## Net spin moment per atom, surface energy and density of states near the Fermi level of films with (001) faces that contain cobalt: calculated values

The table lists 15 films with (001) faces that contain cobalt together with their net spin moment per atom, surface energy and density of states near the Fermi level. All values were calculated with PBEsol in Quantum ESPRESSO 7.5.

| crystal | crystal structure | film | net moment per atom (μB) | surface energy (J/m²) | DOS within 0.2 eV of the Fermi level (states/eV per atom) |
|---|---|---|---|---|---|
| CoS2(001) | Pa-3 | 8.1 Å | 0.000 | 0.54 | 0.5 |
| Mn2CoO3(001) | Immm | 17.8 Å | 1.931 | 1.41 | 0.6 |
| FeCoP(001) | Pnma | 12.9 Å | 0.675 | 2.42 | 0.7 |
| Fe2CoPd(001) | Cmcm | 4.0 Å | 2.062 | 2.10 | 0.9 |
| Co2Cu3(001) | Immm | 12.2 Å | 0.655 | 2.01 | 1.0 |
| FeCo(001) | P2/c | 3.4 Å | 2.328 | 2.83 | 1.0 |
| Co5Pt(001) | P2/m | 18.4 Å | 1.496 | 2.70 | 1.1 |
| Co2Ni3(001) | Immm | 6.1 Å | 1.188 | 2.94 | 1.1 |
| MnFe2Co2(001) | C2/m | 13.3 Å | 2.164 | 2.96 | 1.1 |
| CoPt(001) | C2/m | 17.7 Å | 1.154 | 2.38 | 1.1 |
| Co2Pd(001) | Immm | 15.8 Å | 1.331 | 2.83 | 1.1 |
| CoNi(001) | Fd-3m | 5.2 Å | 1.262 | 2.86 | 1.4 |
| Co(001) | fcc | 5.2 Å | 1.781 | 3.02 | 1.5 |
| CoRh(001) | C2/m | 4.3 Å | 1.473 | 2.72 | 1.6 |
| Mn2Co(001) | Fmmm | 18.0 Å | 1.493 | 3.28 | 1.9 |

Next we compare the surface energy with the density of states near the Fermi level. Crystals with a higher surface energy mostly have a higher density of states near the Fermi level as well. An example against the trend is MnFe2Co2(001) compared with CoRh(001). With 2.96 J/m² against 2.72 J/m², MnFe2Co2(001) has the higher surface energy. Its density of states near the Fermi level, however, is lower: 1.1 states/eV per atom against 1.6 states/eV per atom. The highest surface energy in the table belongs to Mn2Co(001), at 3.28 J/m². The lowest belongs to CoS2(001), at 0.54 J/m².